# Computed electron affinity and band gap across sheets that contain hafnium

For 11 sheets that contain hafnium, electron affinity and band gap were calculated with GPAW at the PBEsol level, and the results are collected below. All structures come from an earlier relaxation with PBE+D3(BJ).

```
crystal,form,electron affinity (eV),band gap (eV)
ZrHfS4,3 layers,5.438,0.89
HfS2,5 layers,5.332,0.91
LiHf2CuSe5,2 layers,4.353,0.25
HfSeS,"parallel, S over S",5.220,0.50
Zr2HfSe6,single layer,5.183,0.35
Hf2Se3S,3 layers,5.267,0.29
HfS3,single layer,4.945,0.93
HfPtS4,2 layers,5.247,0.92
HfSnS4,2 layers,6.289,0.23
Hf3Se2S4,2 layers,5.199,0.66
ZrHf2Se6,3 layers,5.288,0.16
```

For band gap, the range runs from 0.16 eV for ZrHf2Se6 up to 0.93 eV for HfS3. Across these crystals, electron affinity does not follow band gap in any obvious way. Taking the 8 crystals that contain sulfur separately, their mean band gap is 0.67 eV, and that of the others 0.25 eV.